# Values of longitudinal speed of sound, elastic constant C44 and Poisson's ratio across crystals of space group Pm-3m that contain carbon

The table below holds the longitudinal speed of sound, elastic constant C44 and Poisson's ratio of 18 crystals of space group Pm-3m that contain carbon, obtained from MACE-MPA-0 calculations performed in MACE.

```json
[
  {"crystal": "La3InC", "longitudinal speed of sound (km/s)": 3.7, "C44 (GPa)": 28.96, "Poisson's ratio": 0.261},
  {"crystal": "Ni3PbC", "longitudinal speed of sound (km/s)": 4.4, "C44 (GPa)": 32.92, "Poisson's ratio": 0.376},
  {"crystal": "CaNi3C", "longitudinal speed of sound (km/s)": 5.7, "C44 (GPa)": 27.99, "Poisson's ratio": 0.374},
  {"crystal": "Ti3AuC", "longitudinal speed of sound (km/s)": 5.8, "C44 (GPa)": 63.74, "Poisson's ratio": 0.318},
  {"crystal": "Ca3CO", "longitudinal speed of sound (km/s)": 5.9, "C44 (GPa)": 29.22, "Poisson's ratio": 0.195},
  {"crystal": "Ti3InC", "longitudinal speed of sound (km/s)": 6.1, "C44 (GPa)": 84.67, "Poisson's ratio": 0.241},
  {"crystal": "Hf4CN3", "longitudinal speed of sound (km/s)": 6.3, "C44 (GPa)": 153.41, "Poisson's ratio": 0.257},
  {"crystal": "ZnCo3C", "longitudinal speed of sound (km/s)": 6.3, "C44 (GPa)": 74.18, "Poisson's ratio": 0.303},
  {"crystal": "AlNi3C", "longitudinal speed of sound (km/s)": 6.4, "C44 (GPa)": 47.32, "Poisson's ratio": 0.338},
  {"crystal": "LiNi3C", "longitudinal speed of sound (km/s)": 6.5, "C44 (GPa)": 44.37, "Poisson's ratio": 0.327},
  {"crystal": "Ta3WC4", "longitudinal speed of sound (km/s)": 6.7, "C44 (GPa)": 159.64, "Poisson's ratio": 0.291},
  {"crystal": "ZrHf3C4", "longitudinal speed of sound (km/s)": 7.1, "C44 (GPa)": 197.18, "Poisson's ratio": 0.214},
  {"crystal": "Cr4CN3", "longitudinal speed of sound (km/s)": 7.3, "C44 (GPa)": 69.20, "Poisson's ratio": 0.296},
  {"crystal": "TiTa3C4", "longitudinal speed of sound (km/s)": 7.3, "C44 (GPa)": 194.05, "Poisson's ratio": 0.236},
  {"crystal": "AlFe3C", "longitudinal speed of sound (km/s)": 7.6, "C44 (GPa)": 106.17, "Poisson's ratio": 0.268},
  {"crystal": "Ti3AlC", "longitudinal speed of sound (km/s)": 8.0, "C44 (GPa)": 83.82, "Poisson's ratio": 0.266},
  {"crystal": "Zr4C3N", "longitudinal speed of sound (km/s)": 8.8, "C44 (GPa)": 182.92, "Poisson's ratio": 0.215},
  {"crystal": "Ti3TaC4", "longitudinal speed of sound (km/s)": 8.9, "C44 (GPa)": 195.44, "Poisson's ratio": 0.205}
]
```

In most cases, the longitudinal speed of sound is higher where the elastic constant C44 is higher. Hf4CN3 departs from this trend: its elastic constant C44 of 153.41 GPa exceeds the 69.20 GPa of Cr4CN3, yet its longitudinal speed of sound of 6.3 km/s is lower than the 7.3 km/s of Cr4CN3.